# Crystals that contain platinum: calculated elastic constant C13, transverse speed of sound and Young's modulus

Table 1 gives calculated values of elastic constant C13, transverse speed of sound and Young's modulus for 10 crystals that contain platinum. The calculations used EAM and were run in LAMMPS. Calculations of this kind do not show whether all of these crystals can be made. Some of them exist only on paper.

| crystal | C13 (GPa) | transverse speed of sound (km/s) | Young's modulus (GPa) |
|---|---|---|---|
| NiCu2Pt (R3m) | 90.3 | 1.9 | 129 |
| Co2NiPt12 (I4/m) | 250.5 | 2.0 | 210 |
| Fe7Pd6Pt (P4/mmm) | 161.0 | 2.3 | 152 |
| Al6NiCuPt2 (P3m1) | 57.7 | 1.3 | 34 |
| CoNiCu3Pt (P3m1) | 89.2 | 2.1 | 140 |
| NiPt (P4/mmm) | 195.6 | 1.8 | 157 |
| AgAu2Pt (P-6m2) | 108.7 | 1.4 | 93 |
| Ni4Pt (R-3m) | 115.2 | 2.3 | 179 |
| Fe2Co3Cu2Pt7 (P4mm) | 195.8 | 1.9 | 164 |
| Fe3NiPdPt (P3m1) | 134.0 | 2.3 | 171 |

Crystals with a higher elastic constant C13 tend to have a higher Young's modulus. NiPt runs against this tendency when compared with Ni4Pt. Its elastic constant C13 is higher, with 195.6 GPa as opposed to 115.2 GPa. Its Young's modulus, however, is lower, with 157 GPa as opposed to 179 GPa. The comparison of AgAu2Pt with CoNiCu3Pt gives a further counterexample. Although AgAu2Pt has a higher elastic constant C13 than CoNiCu3Pt (108.7 GPa against 89.2 GPa), its Young's modulus is lower (93 GPa against 140 GPa). The 4 crystals that contain copper have a mean Young's modulus of 117 GPa. The remaining crystals average 160 GPa. Across the table, the Young's modulus is highest for Co2NiPt12 and lowest for Al6NiCuPt2. The two values are 210 GPa and 34 GPa.